**The defect formation energy and density of states near the Fermi level of carbon interstitials**

The following table gives calculated values for 13 carbon interstitials: the defect formation energy and density of states near the Fermi level, obtained with PBEsol in VASP.

| crystal | crystal structure | defect | defect formation energy (eV) | DOS within 0.4 eV of the Fermi level (states/eV per atom) |
|---|---|---|---|---|
| Si3C | P-4m2 | C interstitial, cell of 33 atoms | 0.232 | 0.2 |
| WSi2 | Immm | C interstitial, −0.5% biaxial strain in the (100) plane, cell of 28 atoms | 4.683 | 0.2 |
| W3MoSi8 | P2/m | C interstitial, cell of 25 atoms | 4.443 | 0.2 |
| ScTaB4 | Pmmm | C interstitial, cell of 25 atoms | 5.706 | 0.2 |
| Nb6CN2 | P-3m1 | C interstitial, cell of 37 atoms | −0.548 | 0.4 |
| Co2NiPt | Pmmm | C interstitial, cell of 33 atoms | 1.263 | 1.1 |
| HfTiNbC3 | P3m1 | C interstitial, cell of 25 atoms | 4.199 | 0.3 |
| ZrHf3N4 | Pmmm | C interstitial, cell of 33 atoms | 4.419 | 0.3 |
| CaMg14Mn | Amm2 | C interstitial, cell of 33 atoms | 0.514 | 0.5 |
| LuRu3C | Cmmm | C interstitial, +2.4% biaxial strain in the (110) plane, cell of 31 atoms | 0.093 | 0.5 |
| Nb3Ir | Pm-3n | C interstitial, cell of 33 atoms | 1.821 | 0.8 |
| TaN | WC type | C interstitial, −1% biaxial strain in the (0001) plane, cell of 37 atoms | 6.364 | 0.1 |
| TaWMoN3 | P3m1 | C interstitial, cell of 25 atoms | 4.052 | 0.4 |

Crystals with a higher defect formation energy tend to have a lower density of states near the Fermi level, though not without exception. An exception can be seen in the C interstitial in Co2NiPt and the C interstitial in Nb6CN2. With a defect formation energy of 1.263 eV against −0.548 eV, the C interstitial in Co2NiPt has the higher defect formation energy, and still its density of states near the Fermi level is higher: 1.1 states/eV per atom against 0.4 states/eV per atom for the C interstitial in Nb6CN2.